# Scandium-doped crystals that contain oxygen: maximum gap near the Fermi level, distance to the site's neighbours and change in volume per atom

For 9 scandium-doped crystals that contain oxygen, I calculated maximum gap near the Fermi level, distance to the site's neighbours and change in volume per atom with r2SCAN in the unnamed plane-wave code, and the table collects them.

\begin{tabular}{lrrrrr}
\hline
crystal & crystal structure & defect & max. gap near the Fermi level (eV) & mean distance to neighbours (Å) & change in volume (\%) \\
\hline
Y2Si2O7 & C2/m & Sc-doped, cell of 33 atoms & 5.459 & 2.1282 & -2.34 \\
LuTa2InO8 & P2 & Sc-doped, cell of 48 atoms & 4.216 & 2.1363 & -0.83 \\
CaAl2O4 & P2\_1/m & Sc-doped, cell of 28 atoms & 4.680 & 2.3849 & -1.04 \\
CaWO4 & I4\_1/a & Sc-doped, cell of 48 atoms & 3.943 & 2.2720 & -2.73 \\
SrWO4 & I4\_1/a & Sc-doped, cell of 24 atoms & 3.442 & 2.3137 & -8.62 \\
HfGeO4 & I4\_1/a & Sc-doped, cell of 24 atoms & 4.870 & 2.2232 & 0.34 \\
ZrSO & P4/nmm & Sc-doped, cell of 24 atoms & 1.377 & 2.1668 & -0.02 \\
MgO2 & Pa-3 & Sc-doped, cell of 48 atoms & 3.314 & 2.1120 & 1.39 \\
LiTaO3 & R3c & Sc-doped, cell of 70 atoms & 3.646 & 2.0764 & 0.79 \\
\hline
\end{tabular}

The largest change in volume per atom in the table belongs to Sc-doped MgO2 at 1.39 %, and the smallest to Sc-doped SrWO4 at -8.62 %. In general, a larger change in volume per atom goes with a smaller distance to the site's neighbours in this table. Compare Sc-doped HfGeO4 with Sc-doped Y2Si2O7: Sc-doped HfGeO4 has the larger change in volume per atom, 0.34 % against -2.34 %, while its distance to the site's neighbours of 2.2232 Å is larger than the 2.1282 Å of Sc-doped Y2Si2O7.